# Crystals of the NiAs type: lattice parameter a and density

Using SIESTA with vdW-DF-cx, the lattice parameter a and density were calculated for 8 crystals of the NiAs type, and the results are collected below. Unlike the other columns, the mean atomic mass is determined by the formula alone.

| crystal | a (Å) | mean atomic mass (u) | density (g/cm³) |
|---|---|---|---|
| BaS | 4.40 | 84.70 | 4.317 |
| NbS | 3.27 | 62.48 | 6.761 |
| PtGe | 3.86 | 133.86 | 12.768 |
| CoTe | 3.90 | 93.27 | 8.864 |
| ZrTe | 3.73 | 109.41 | 7.611 |
| ZrN | 3.18 | 52.62 | 7.037 |
| TiAl | 2.88 | 37.42 | 3.743 |
| PtTe | 4.29 | 161.34 | 12.064 |

As a rule, though not without exception, the crystals with a larger lattice parameter a also show a higher mean atomic mass. The tendency does not hold for BaS compared with PtGe. Although the lattice parameter a of BaS is larger, 4.40 Å as opposed to 3.86 Å, its mean atomic mass of 84.70 u is lower than the 133.86 u of PtGe.